# Minimum direct gap and surface energy of films with (100) faces

The table lists the minimum direct gap and surface energy of 9 films with (100) faces, calculated with PBE in VASP.

| crystal | crystal structure | film | minimum direct gap (eV) | surface energy (J/m²) |
|---|---|---|---|---|
| Si3GeC2(100) | Imm2 | 6.5 Å | 0.573 | 1.38 |
| Mg3PN(100) | Pnma | 8.9 Å | 0.978 | 1.04 |
| HfTiO4(100) | C2/m | 10.2 Å | 2.531 | 0.92 |
| Al2Ga3P5(100) | I-4m2 | 3.9 Å | 2.071 | 0.62 |
| GaIn2As2P(100) | I-4m2 | 6.3 Å | 0.823 | 0.56 |
| In2SbAs(100) | Pmn2_1 | 4.5 Å | 1.407 | 0.31 |
| Cs2S3(100) | Cmc2_1 | 11.7 Å | 1.469 | 0.15 |
| CdHg4Se5(100) | I-4m2 | 8.9 Å | 0.658 | 0.15 |
| Cd2HgTe3(100) | I-4m2 | 4.7 Å | 1.492 | 0.13 |

The surface energy ranges from 0.13 J/m² for Cd2HgTe3(100) to 1.38 J/m² for Si3GeC2(100). Sorting by minimum direct gap gives no clear order in surface energy.